Using CP2K at the PBEsol level, I obtained the Debye temperatures for 12 crystals of two elements, as tabulated below. Note on the mass column: these values follow from the formulas and were not computed.

```
crystal             elastic Debye temperature (K)  mean atomic mass (u)
AgPb3 (Cu3Au type)                         112.89                182.37
YAg2 (P6/mmm)                              205.05                101.55
ZrAg (P4/nmm)                              310.73                 99.55
HfN (zinc blende)                          386.75                 96.25
SrGa2 (P6/mmm)                             290.73                 75.69
TaB2 (P6/mmm)                              659.55                 67.52
MoSi2 (P6_222)                             700.38                 50.71
SiGe (wurtzite)                            443.12                 50.36
Cu2O (Pn-3m)                               138.54                 47.70
RuO2 (Pa-3)                                713.33                 44.36
NbAl3 (I4/mmm)                             637.60                 43.46
AlN (rock salt)                           1199.14                 20.49
```

AlN shows the highest Debye temperature in the table, 1199.14 K, while AgPb3 shows the lowest, 112.89 K. As a rule, though not without exceptions, the crystals with a higher Debye temperature are those whose mean atomic mass is lower. An exception: HfN has a higher Debye temperature than Cu2O (386.75 K against 138.54 K), yet its mean atomic mass of 96.25 u is higher than the 47.70 u of Cu2O. The mean Debye temperature is 209.56 K for the 3 crystals that contain silver and 574.35 K for those that do not.